The table lists mean nearest-neighbour distance and work function for 6 films with (010) faces, all calculated at the r2SCAN level with the unnamed code.

| crystal | crystal structure | film | mean nearest-neighbour distance (Å) | work function (eV) |
|---|---|---|---|---|
| NiPdGe2(010) | P2_1/m | 3.5 Å | 2.403 | 5.0 |
| NiCuAgSn(010) | P2_1/m | 4.3 Å | 2.554 | 4.4 |
| WMoSi2Ge2(010) | Amm2 | 6.9 Å | 2.529 | 4.3 |
| TiAl4Co(010) | Amm2 | 9.8 Å | 2.515 | 4.2 |
| Hf2NbVN4(010) | Cm | 7.8 Å | 2.057 | 3.5 |
| UReB4(010) | Cmmm | 4.6 Å | 1.999 | 3.2 |

The mean nearest-neighbour distance mostly follows the work function: the larger the one, the larger the other, with some exceptions. NiPdGe2(010) and WMoSi2Ge2(010) go against this: NiPdGe2(010) has the larger work function (5.0 eV against 4.3 eV), yet its mean nearest-neighbour distance is smaller, 2.403 Å against 2.529 Å. Of all entries, NiCuAgSn(010) has the largest mean nearest-neighbour distance (2.554 Å) and UReB4(010) the smallest (1.999 Å).